The following table summarises calculated elastic constant C12, elastic constant C11 and band gap for 8 crystals that contain oxygen, obtained with WC in SIESTA.

```
crystal,structure,C12 (GPa),C11 (GPa),band gap (eV)
BaNbO3,cubic perovskite,99.92,365.75,0.000
MgO,rock salt,75.51,288.38,4.425
NiO,P4_2/mmc,112.34,279.67,0.000
TiPb2O4,I4/mmm,90.40,240.83,1.331
CuO,P4_2/mmc,91.41,230.65,0.000
ScInCu2O4,P-3m1,75.15,191.53,0.642
BaO,NiAs type,68.95,123.39,2.316
HgSO4,F-43m,56.75,51.69,1.845
```

In these crystals, a larger band gap generally goes along with a lower elastic constant C12. Comparing MgO with HgSO4 shows a departure from the tendency: MgO has the larger band gap (4.425 eV versus 1.845 eV) but the higher elastic constant C12 (75.51 GPa versus 56.75 GPa).